Density of states near the Fermi level and work function of sheets that contain sulfur

Below are density of states near the Fermi level and work function for 6 sheets that contain sulfur. All values come from rSCAN calculations run in GPAW. The calculations start from structures that had already been relaxed with PBE+D3(BJ).

```json
[
  {"crystal": "NbWS4", "form": "2 layers", "DOS within 0.2 eV of the Fermi level (states/eV per atom)": 0.4, "work function (eV)": 6.154},
  {"crystal": "Nb2CS2", "form": "3 layers", "DOS within 0.2 eV of the Fermi level (states/eV per atom)": 0.3, "work function (eV)": 5.859},
  {"crystal": "TaS2", "form": "turned 180°, S over Ta", "DOS within 0.2 eV of the Fermi level (states/eV per atom)": 0.7, "work function (eV)": 6.126},
  {"crystal": "VS2", "form": "turned 180°, S over a hollow", "DOS within 0.2 eV of the Fermi level (states/eV per atom)": 0.2, "work function (eV)": 6.022},
  {"crystal": "NbMoS4", "form": "2 layers", "DOS within 0.2 eV of the Fermi level (states/eV per atom)": 0.5, "work function (eV)": 6.259},
  {"crystal": "Ta2PdS6", "form": "single layer", "DOS within 0.2 eV of the Fermi level (states/eV per atom)": 0.1, "work function (eV)": 5.647}
]
```

- The largest work function belongs to NbMoS4 with 6.259 eV, the smallest work function to Ta2PdS6 with 5.647 eV.
- Work function and density of states near the Fermi level mostly change together, with larger work functions going along with higher densities of states near the Fermi level.
- Compare NbWS4 and TaS2. With 6.154 eV, the work function of NbWS4 is larger than the 6.126 eV of TaS2, yet its density of states near the Fermi level, 0.4 states/eV per atom, is lower than 0.7 states/eV per atom.